Table of distance to the site's neighbours, density of states near the Fermi level and change in volume per atom for point defects in crystals that contain zirconium

Listed below are the distance to the site's neighbours, density of states near the Fermi level and change in volume per atom of 11 point defects in crystals that contain zirconium. All values were calculated with PBE using GPAW.

```
crystal,crystal structure,defect,mean distance to neighbours (Å),DOS within 0.4 eV of the Fermi level (states/eV per atom),change in volume (%)
ZrTa2C3,C2/m,25% Sc,2.30,0.3,-0.5
ZrTiSi2Ge2,P2,25% Hf,2.85,0.4,1.5
ZrTi2N3,Immm,"Hf-doped, cell of 30 atoms",2.20,0.4,-0.1
Zr2BC,R-3m,"Nb-doped, cell of 28 atoms",2.33,0.4,-1.4
ZrTaB2,R-3m,12.5% Cl,2.51,0.3,3.3
ZrHfN2,P-6m2,25% C,2.29,0.3,2.0
ZrHf7C8,P4/mmm,12.5% S,2.42,0.2,4.8
ZrHfTi2Si4,Pm,25% As,2.71,0.5,2.0
ZrN,rock salt,25% Nb,2.27,0.4,-2.9
ZrSi,Pnma,"25% Nb, −0.75% biaxial strain in the (010) plane",2.74,0.4,-1.8
ZrNbC2,R-3m,25% Sc,2.32,0.3,-0.6
```

A distance to the site's neighbours of 2.85 Å is calculated for ZrTiSi2Ge2 with 25% Hf, the largest value in the table. The smallest, 2.20 Å, belongs to Hf-doped ZrTi2N3. For these crystals, the distance to the site's neighbours shows no clear dependence on the change in volume per atom. A mean distance to the site's neighbours of 2.77 Å is found for the 3 crystals that contain silicon, compared with 2.33 Å for the rest.